This table gives calculated values of the bulk modulus and shear modulus for 7 crystals of space group R-3m. The calculations used EAM and were carried out in LAMMPS. The mean atomic mass given in the table is not a result of the calculations. It follows directly from the chemical formula.

| crystal | mean atomic mass (u) | bulk modulus (GPa) | shear modulus (GPa) |
|---|---|---|---|
| Fe3Ni2 | 56.98 | 147.87 | 51.73 |
| FeCo2Ni4 | 58.35 | 167.23 | 68.29 |
| Zr2Ti3 | 65.21 | 105.57 | 23.09 |
| Co3Pd | 70.80 | 176.79 | 59.46 |
| AlCo4Ni2Pt | 71.90 | 184.63 | 51.17 |
| FeCo2Pd4 | 85.63 | 188.02 | 59.75 |
| FeCo2Pt4 | 136.29 | 233.39 | 65.43 |

The highest bulk modulus in the table belongs to FeCo2Pt4, with 233.39 GPa. The lowest bulk modulus is that of Zr2Ti3, with 105.57 GPa. Crystals with a higher mean atomic mass generally have a higher bulk modulus as well, although the relation is not strict.

One deviation concerns Zr2Ti3 and Fe3Ni2. The mean atomic mass is higher for Zr2Ti3, at 65.21 u against 56.98 u, but the bulk modulus of Zr2Ti3, 105.57 GPa, is lower than that of Fe3Ni2, 147.87 GPa. In the series FeCo2Ni4 167.23 GPa, FeCo2Pd4 188.02 GPa, FeCo2Pt4 233.39 GPa, a single element is replaced by the next one down its group of the periodic table, and the bulk modulus rises at each step.